# Table of lattice parameter a, formation energy and density for crystals of space group P-31m that contain carbon

Below are the lattice parameter a, formation energy and density of 8 crystals of space group P-31m that contain carbon. Each value was computed with PBE in VASP 6.6.1. With PBE, volumes tend to come out slightly too large, which makes the densities slightly too low.

| crystal | a (Å) | formation energy (eV/atom) | density (g/cm³) |
|---|---|---|---|
| W2C | 5.2532 | -0.050 | 16.6 |
| Ta6CN2 | 5.3476 | -0.822 | 15.2 |
| Ta2C | 5.4232 | -0.602 | 14.8 |
| Hf4CS2N | 5.8187 | -1.458 | 11.4 |
| Mo2C | 5.2285 | -0.168 | 9.0 |
| Nb6CN2 | 5.3494 | -0.837 | 8.0 |
| Nb2C | 5.4549 | -0.508 | 7.7 |
| Cr2C | 4.8439 | -0.122 | 6.5 |

As a rule, a larger lattice parameter a goes with a lower formation energy, though not in every case. The tendency does not hold for Nb2C and Ta6CN2. The lattice parameter a of Nb2C, 5.4549 Å, is larger than that of Ta6CN2, 5.3476 Å, but its formation energy, -0.508 eV/atom, is higher than the -0.822 eV/atom of Ta6CN2. The lattice parameter a increases at each step of the series Cr2C 4.8439 Å, Mo2C 5.2285 Å, W2C 5.2532 Å, in which only one element changes, moving down a group of the periodic table.